Runs in GPAW with r2SCAN gave the minimum direct gaps of the 8 crystals of two elements listed in the table. Structures used here came from an earlier relaxation with PBE+D3(BJ). Mean atomic mass was not a result of the runs. It was worked out from each formula.

```
crystal  structure  mean atomic mass (u)  minimum direct gap (eV)
Bi2Se3        C2/c                 131.0                      1.0
BaI2         P-62m                 130.4                      3.4
HgS         P3_221                 116.3                      1.6
InSe         P-6m2                  96.9                      0.7
SnSe2    CdI2 type                  92.2                      1.2
PtS2        P6_3mc                  86.4                      1.1
WO2            R3m                  71.9                      1.7
NiO2         P-3m1                  30.2                      1.4
```

No clear relation between the minimum direct gap and the mean atomic mass was seen in this table.